A table of density and volume per atom for elemental crystals

GPAW calculations at the PBEsol+D3(BJ)+ATM level supplied the density and volume per atom of the 18 elemental crystals collected here.

```
crystal	density (g/cm³)	volume per atom (Å³)
C (C2/m)	2.35	8.47
Cl (Cmce)	2.48	23.72
Al (hcp)	2.84	15.79
C (diamond)	3.58	5.57
Ti (hcp)	4.97	16.00
Ti (P6/mmm)	5.05	15.74
Ga (P2_1/m)	6.62	17.50
As (Pm-3m)	6.62	18.79
In (hcp)	7.76	24.56
Zn (hcp)	7.96	13.64
Sb (I4/mmm)	8.07	25.06
Sb (hcp)	8.12	24.89
Cu (I4/mmm)	9.49	11.12
Cu (hcp)	9.51	11.10
Pd (bcc)	12.32	14.34
Ru (hcp)	12.85	13.06
Au (bcc)	19.30	16.95
Ir (hcp)	22.98	13.89
```

C (diamond) has the smallest volume per atom in the set, 5.57 Å³, while that of Sb (I4/mmm) is the largest, at 25.06 Å³. As far as this table goes, volume per atom and density appear unrelated.

Mean atomic mass divided by volume per atom gives the density. If the mass is in u and the volume in Å³, a factor of 1.6605 turns the result into g/cm³. Similar volumes per atom, 13.64 Å³ for Zn and 13.89 Å³ for Ir, go here with clearly different densities, 7.96 g/cm³ and 22.98 g/cm³.